The gap between filled and empty levels and maximum atomic spin moment listed here for 14 point defects in crystals that contain oxygen are calculated values (HSEsol, the unnamed code). The calculations use structures relaxed previously with PBE.

| crystal | crystal structure | defect | gap between filled and empty levels (eV) | max. spin moment of an atom (μB) |
|---|---|---|---|---|
| ZrHf3O8 | P1 | P-doped, cell of 24 atoms | 1.7 | 0.4 |
| Ti4Bi2O11 | C2/m | Sn-doped, cell of 34 atoms | 1.4 | 0.1 |
| HfZnFe2O6 | R3 | O vacancy (site 2 of 2), cell of 39 atoms | 1.2 | 4.0 |
| ScGaO3 | Cm | Cu interstitial, cell of 31 atoms | 1.0 | 0.2 |
| NaLiCr2O4 | P-1 | Pb-doped, cell of 32 atoms | 0.9 | 2.5 |
| Sc2GaInO6 | Cm | F-doped, cell of 30 atoms | 0.6 | 0.2 |
| SrMoO4 | I4_1/a | Sr vacancy, cell of 23 atoms | 0.4 | 0.5 |
| In2O3 | Pbca | Zn-doped, cell of 40 atoms | 0.3 | 0.3 |
| Mg2SiGeO6 | R3 | Mg vacancy (site 1 of 2), cell of 39 atoms | 0.2 | 0.3 |
| LuScTa2O8 | C2 | Ta vacancy (site 1 of 2), cell of 23 atoms | 0.2 | 1.1 |
| MgHfSi2O7 | C2 | Ga-doped, cell of 33 atoms | 0.1 | 0.3 |
| SiO2 | P6_322 | As-doped, cell of 36 atoms | 0.0 | 0.3 |
| NaLiTaNbO6 | R3 | Ni-doped, cell of 40 atoms | 0.0 | 1.6 |
| BaTiO3 | P4mm | O vacancy (2-fold site), cell of 39 atoms | 0.0 | 0.2 |

The 3 crystals that contain silicon have a mean gap between filled and empty levels of 0.1 eV, the others one of 0.7 eV. No consistent trend links gap between filled and empty levels and maximum atomic spin moment in these data.